**Calculated surface energy and mean nearest-neighbour distance for films that contain germanium**

The table lists surface energy and mean nearest-neighbour distance for 16 films that contain germanium, all calculated with PBEsol in the unnamed code.

| crystal | crystal structure | film | surface energy (J/m²) | mean nearest-neighbour distance (Å) |
|---|---|---|---|---|
| NiGe(100) | Pnma | 10.6 Å | 2.0 | 2.34 |
| Co4SiGe3(010) | Cm | 3.6 Å | 1.9 | 2.26 |
| HfTiSiGe(010) | Pm | 5.5 Å | 1.9 | 2.53 |
| NbCo6Ge6(10-11) | P6/mmm | 11.2 Å | 1.8 | 2.38 |
| IrGeP(100) | Pmn2_1 | 10.1 Å | 1.8 | 2.34 |
| HfFe6Ge6(10-11) | P6/mmm | 7.5 Å | 1.7 | 2.43 |
| NiPdGe(100) | Pmn2_1 | 5.9 Å | 1.6 | 2.40 |
| PdPtGe2(100) | Pmn2_1 | 5.5 Å | 1.4 | 2.46 |
| MgSc2GeO6(010) | P2_1/c | 5.3 Å | 1.4 | 1.89 |
| WGeSn(100) | C2/m | 17.3 Å | 1.3 | 2.73 |
| MoGeO2(11-20) | R-3m | 5.6 Å | 1.1 | 2.03 |
| Si5Ge3C2(010) | Cm | 7.1 Å | 0.9 | 2.07 |
| LaTaSiGeO8(100) | I-4m2 | 3.5 Å | 0.9 | 1.77 |
| BaPdSiGe2(100) | I4mm | 6.8 Å | 0.9 | 2.65 |
| Ge3TeSeS(11-20) | P3m1 | 5.9 Å | 0.4 | 2.48 |
| GeSnTe2(11-20) | R3m | 4.3 Å | 0.3 | 2.83 |

No clear relation between mean nearest-neighbour distance and surface energy was found in this table. A similar mean nearest-neighbour distance (2.46 Å for PdPtGe2(100), 2.48 Å for Ge3TeSeS(11-20)) did not mean a similar surface energy, which came out as 1.4 J/m² and 0.4 J/m². At the top of the range in surface energy stood NiGe(100) with 2.0 J/m², and at the bottom GeSnTe2(11-20) with 0.3 J/m².